**Listing of shear modulus and volume per atom for crystals that contain scandium**

Runs with MACE-MPA-0 in MACE give the shear modulus and volume per atom of 15 crystals that contain scandium shown below.

\begin{tabular}{lrrr}
\hline
crystal & structure & shear modulus (GPa) & volume per atom (Å³) \\
\hline
Sc5GaN6 & P-6m2 & 75 & 13.10 \\
Y2Sc5N7 & C2/m & 145 & 12.53 \\
LuYSc2O6 & Pm & 60 & 13.58 \\
ScZrGa2 & Pmmm & 50 & 18.82 \\
YScInN3 & Pmmm & 117 & 13.10 \\
ScGa2In3Cu6O12 & P-31m & 43 & 13.18 \\
ScGa4Mo2 & I4/mmm & 59 & 16.43 \\
ScVMnCo & P4mm & 50 & 13.56 \\
ScGaCu2O4 & C2/m & 49 & 12.30 \\
Sc2TiSiO7 & Cm & 58 & 12.65 \\
ScAlGaBN4 & Aem2 & 84 & 10.21 \\
La2YScO6 & Pm & 36 & 16.93 \\
Ba2ScNbSe6 & Fm-3m & 15 & 28.13 \\
Sc4AlInN6 & C2/m & 135 & 11.16 \\
ScTlCu2O4 & P-3m1 & 28 & 14.45 \\
\hline
\end{tabular}

Of all entries, Ba2ScNbSe6 shows the lowest shear modulus, 15 GPa, and Y2Sc5N7 the highest shear modulus, 145 GPa. Across the table, shear moduli and volumes per atom mostly move in opposite directions. Compare LuYSc2O6 with ScGaCu2O4: the shear modulus of LuYSc2O6 is higher at 60 GPa (against 49 GPa), but its volume per atom of 13.58 Å³ is larger than the 12.30 Å³ of ScGaCu2O4. Some of these crystals exist only on paper. Whether each can be made lies outside what these calculations show.